## Crystals that contain zinc and their calculated maximum lasting d-shell moment, maximum instantaneous d-shell moment and quasiparticle mass enhancement

The values in the table come from PBEsol+DMFT calculations in w2dynamics 1.1.5 on the bands of Quantum ESPRESSO 7.5 and give the maximum lasting d-shell moment, maximum instantaneous d-shell moment and quasiparticle mass enhancement of 14 crystals that contain zinc. A relaxation with r2SCAN provides the crystal structures used here. The calculations assume a paramagnet at 600 K. The mean atomic mass in the table is not a result of the calculations but follows from the formula.

\begin{tabular}{lrrrr}
\hline
crystal & max. lasting moment of a d shell (μB) & mean atomic mass (u) & max. instantaneous moment of a d shell (μB) & mass enhancement \\
\hline
V2Zn5Fe (P-4m2) & 1.2 & 60.6 & 2.4 & 2.40 \\
VZnCu2S4 (I-4) & 1.3 & 46.5 & 2.1 & 2.40 \\
TiZn (CsCl type) & 0.2 & 56.6 & 1.7 & 1.26 \\
TiZnCu2Se2S2 (Ama2) & 0.4 & 57.8 & 1.5 & 1.32 \\
Zn3Ru (I4/mmm) & 0.2 & 74.3 & 1.3 & 1.25 \\
ZnCd2Co6Si3 (Cmmm) & 0.2 & 60.7 & 1.3 & 1.45 \\
ZnCo2Si (P4/mmm) & 0.2 & 52.8 & 1.3 & 1.43 \\
Zn2Ni5Cu (I4/mmm) & 0.3 & 61.0 & 1.0 & 1.88 \\
Zn2Ni6C (Fm-3m) & 0.0 & 55.0 & 1.0 & 1.30 \\
ZnPdO2 (R-3m) & 0.1 & 50.9 & 0.9 & 1.08 \\
ZnNiSb (half-Heusler) & 0.0 & 81.9 & 0.9 & 1.12 \\
Zn2PdPtO4 (R-3m) & 0.1 & 62.0 & 0.8 & 1.03 \\
HfZnPd6 (P4/mmm) & 0.0 & 110.3 & 0.6 & 1.01 \\
ZnCuS2 (P3m1) & 0.0 & 48.3 & 0.3 & 1.00 \\
\hline
\end{tabular}

Of the crystals in the table, 3 contain palladium. Their mean quasiparticle mass enhancement is 1.04, that of the others 1.53. The maximum lasting d-shell moment and the quasiparticle mass enhancement largely go together: a larger maximum lasting d-shell moment usually comes with a larger quasiparticle mass enhancement. ZnPdO2 and Zn2Ni6C go against this tendency: ZnPdO2 has the larger maximum lasting d-shell moment (0.1 μB against 0.0 μB), yet its quasiparticle mass enhancement is smaller (1.08 against 1.30).